This table holds calculated elastic constant C11, longitudinal speed of sound and Debye temperature for 7 crystals of two elements. The method is MACE-MPA-0, the program MACE 0.3.16.

| crystal | C11 (GPa) | longitudinal speed of sound (km/s) | elastic Debye temperature (K) |
|---|---|---|---|
| Mg2Pt (antifluorite) | 104.94 | 3.8 | 228.81 |
| InPt3 (Cu3Au type) | 243.35 | 3.9 | 241.86 |
| Na3P (ReO3 type) | 37.15 | 4.9 | 266.93 |
| PtMo3 (Cu3Au type) | 351.40 | 5.5 | 335.95 |
| Ga4Fe (Im-3m) | 166.63 | 5.2 | 398.37 |
| SiGe (wurtzite) | 139.21 | 6.0 | 411.88 |
| Ni2Rh7 (P-31m) | 455.56 | 6.1 | 461.35 |

Crystals with a higher Debye temperature mostly have a higher longitudinal speed of sound as well. One exception is Ga4Fe. Its Debye temperature is higher than that of PtMo3, 398.37 K against 335.95 K, but its longitudinal speed of sound is lower, 5.2 km/s against 5.5 km/s. The longitudinal speed of sound ranges from 3.8 km/s for Mg2Pt to 6.1 km/s for Ni2Rh7. The 3 crystals that contain platinum have a mean longitudinal speed of sound of 4.4 km/s, the others one of 5.5 km/s.